**Volume per atom, density and minimum direct gap for a set of crystals that contain titanium**

The table below lists 13 crystals that contain titanium with their volume per atom, density and minimum direct gap, all calculated with r2SCAN+rVV10 in the unnamed code.

| crystal | structure | volume per atom (Å³) | density (g/cm³) | minimum direct gap (eV) |
|---|---|---|---|---|
| TiTa2SnO8 | I-42m | 11.35 | 8.0 | 0.42 |
| ZrTiSnSe6 | Cm | 25.01 | 5.4 | 0.68 |
| TiO2 | rutile | 10.34 | 4.3 | 2.22 |
| Zr2TiSnO8 | I-42m | 10.93 | 6.0 | 2.69 |
| ZrTiPb2O6 | Fm-3m | 13.11 | 8.2 | 2.89 |
| Sr2ZrTiO6 | P4mm | 13.08 | 5.2 | 2.72 |
| Cs2TiBr3Cl3 | R3m | 31.35 | 3.9 | 1.97 |
| TiGe3O8 | Pmmm | 9.55 | 5.7 | 1.83 |
| TiZn2PbO6 | R3 | 11.12 | 7.2 | 2.15 |
| ZrTiCo2P2 | P-4m2 | 14.18 | 6.2 | 1.64 |
| TiGeO3 | R-3 | 13.80 | 4.1 | 1.64 |
| TiSnPb2O6 | Fm-3m | 12.74 | 8.8 | 3.10 |
| Ba2TiSnO6 | Fm-3m | 13.28 | 6.7 | 3.50 |

The volume per atom is largest for Cs2TiBr3Cl3 (31.35 Å³) and smallest for TiGe3O8 (9.55 Å³). The volume per atom does not follow the density in any obvious way here.

The density of a crystal equals its mean atomic mass divided by its volume per atom, and a factor of 1.6605 converts u per Å³ into g/cm³. The 10 crystals that contain oxygen have a mean volume per atom of 11.93 Å³, compared with 23.51 Å³ for the others.

Not every crystal here is known to be makeable. Calculations like these cannot show that, and some exist only on paper.